# Computed surface energy and density of states near the Fermi level for films that contain titanium

The table lists the surface energy and density of states near the Fermi level of 15 films that contain titanium. All values were calculated with PBE in GPAW 26.7.0.

| crystal | crystal structure | film | surface energy (J/m²) | DOS within 0.2 eV of the Fermi level (states/eV per atom) |
|---|---|---|---|---|
| Ti2CrN3(10-10) | P-3m1 | 10.4 Å | 2.47 | 0.44 |
| ZrTiNbN3(010) | Imm2 | 8.9 Å | 1.31 | 0.50 |
| TiPtSi2(010) | Pmc2_1 | 13.3 Å | 1.46 | 0.51 |
| TiNbGe4(010) | Amm2 | 7.4 Å | 1.28 | 0.51 |
| Hf2TiC3(10-10) | P-3m1 | 5.6 Å | 3.73 | 0.53 |
| TiSi2(010) | Fddd | 8.3 Å | 1.85 | 0.54 |
| TiN(001) | rock salt | 4.2 Å | 1.32 | 0.57 |
| TiNbAlC(11-20) | P-6m2 | 4.6 Å | 2.50 | 0.71 |
| TiAlAs(010) | Fdd2 | 8.9 Å | 1.49 | 0.82 |
| TiFeSb4(100) | I422 | 6.6 Å | 0.58 | 0.85 |
| ZrTiN(100) | Pmn2_1 | 7.9 Å | 2.25 | 0.87 |
| Ti2NiIrGe2(100) | Pmn2_1 | 3.9 Å | 1.73 | 0.92 |
| TiW5(010) | Cmmm | 6.7 Å | 3.28 | 0.92 |
| TiAl2Cu(100) | Imm2 | 6.8 Å | 1.46 | 0.98 |
| Ti3Sn(001) | Cmcm | 7.1 Å | 1.63 | 1.87 |

The density of states near the Fermi level is highest for Ti3Sn(001) (1.87 states/eV per atom) and lowest for Ti2CrN3(10-10) (0.44 states/eV per atom). The density of states near the Fermi level does not follow the surface energy in any clear way.